In this example, VASP and PBEsol were used to calculate the band gap, surface energy and electron affinity for 11 films with (001) faces that contain oxygen, and the results are collected in the table below.

```json
[
  {"crystal": "ZnSb2O6(001)", "crystal structure": "P4_2/mnm", "film": "14.0 Å", "band gap (eV)": 0.7, "surface energy (J/m²)": 2.10, "electron affinity (eV)": 6.45},
  {"crystal": "ZrSeO(001)", "crystal structure": "P2_13", "film": "11.6 Å", "band gap (eV)": 1.4, "surface energy (J/m²)": 1.28, "electron affinity (eV)": 3.08},
  {"crystal": "Bi2O3(001)", "crystal structure": "Pccn", "film": "8.4 Å", "band gap (eV)": 1.7, "surface energy (J/m²)": 0.99, "electron affinity (eV)": 4.68},
  {"crystal": "Hf3SnO8(001)", "crystal structure": "Immm", "film": "10.2 Å", "band gap (eV)": 1.8, "surface energy (J/m²)": 1.33, "electron affinity (eV)": 5.16},
  {"crystal": "BaO2(001)", "crystal structure": "I4/mmm", "film": "13.7 Å", "band gap (eV)": 2.1, "surface energy (J/m²)": 0.29, "electron affinity (eV)": 2.30},
  {"crystal": "TeO2(001)", "crystal structure": "P4_12_12", "film": "9.3 Å", "band gap (eV)": 2.4, "surface energy (J/m²)": 0.63, "electron affinity (eV)": 2.90},
  {"crystal": "LiNbO3(001)", "crystal structure": "C2/c", "film": "9.8 Å", "band gap (eV)": 2.8, "surface energy (J/m²)": 2.28, "electron affinity (eV)": 3.50},
  {"crystal": "Zn2Te3O8(001)", "crystal structure": "C2/c", "film": "5.8 Å", "band gap (eV)": 3.3, "surface energy (J/m²)": 0.42, "electron affinity (eV)": 2.54},
  {"crystal": "Sc2SnO5(001)", "crystal structure": "Cmcm", "film": "15.7 Å", "band gap (eV)": 3.4, "surface energy (J/m²)": 1.41, "electron affinity (eV)": 1.98},
  {"crystal": "KBrO4(001)", "crystal structure": "I4_1/a", "film": "6.5 Å", "band gap (eV)": 3.4, "surface energy (J/m²)": 0.11, "electron affinity (eV)": 4.19},
  {"crystal": "MgHf2O5(001)", "crystal structure": "Cmcm", "film": "10.4 Å", "band gap (eV)": 3.6, "surface energy (J/m²)": 1.83, "electron affinity (eV)": 1.80}
]
```

The highest surface energy belongs to LiNbO3(001), at 2.28 J/m². At the other end sits KBrO4(001), whose surface energy of 0.11 J/m² is the lowest in the table. Within this table, knowing the surface energy of a crystal does not help to predict its electron affinity in any clear way.